# Table of mean nearest-neighbour distance and density for crystals of space group P4/nmm

Ran 15 crystals of space group P4/nmm in VASP with PBEsol. The table lists the resulting mean nearest-neighbour distance and density. The mean atomic mass column comes from the formula, not from the calculations.

| crystal | mean nearest-neighbour distance (Å) | mean atomic mass (u) | density (g/cm³) |
|---|---|---|---|
| RbTlO | 2.3165 | 102 | 5.5 |
| LuBrO | 2.4619 | 90 | 7.7 |
| In2AsP | 2.7236 | 84 | 6.5 |
| CeRh2P2 | 2.4954 | 82 | 8.5 |
| ZrGa2Cu | 2.6673 | 74 | 7.6 |
| TiPbN2 | 2.0477 | 71 | 8.3 |
| WS3 | 2.2106 | 70 | 4.0 |
| LaNiPS | 2.5638 | 65 | 6.0 |
| LaYN2 | 2.4068 | 64 | 6.5 |
| TiWSi4 | 2.6038 | 57 | 7.0 |
| NaInSi | 2.8696 | 55 | 3.8 |
| KMgAs | 2.9558 | 46 | 2.9 |
| NaGaSi | 2.7494 | 40 | 3.3 |
| Mg2SeS | 2.5860 | 40 | 3.5 |
| LiZn2Al2 | 2.5895 | 38 | 3.7 |

Sorting by density roughly sorts by mean atomic mass too. A higher density mostly goes with a higher mean atomic mass. TiPbN2 is an exception with respect to RbTlO. Its density is higher (8.3 g/cm³ against 5.5 g/cm³), but its mean atomic mass is lower (71 u against 102 u). The atoms of RbTlO take up more room than those of TiPbN2: 30.942 Å³ against 14.095 Å³ per atom. That is why RbTlO is less dense even with heavier atoms. Density is mean atomic mass over volume per atom. Same for TiWSi4 and WS3. TiWSi4 has the higher density, 7.0 g/cm³ against 4.0 g/cm³. Its mean atomic mass of 57 u is still lower than the 70 u of WS3. The atoms of WS3 are heavier than those of TiWSi4, yet WS3 is less dense. They take up more room: 29.091 Å³ per atom against 13.619 Å³. Density is mean atomic mass over volume per atom, so this explains it. Density runs from 2.9 g/cm³ for KMgAs up to 8.5 g/cm³ for CeRh2P2.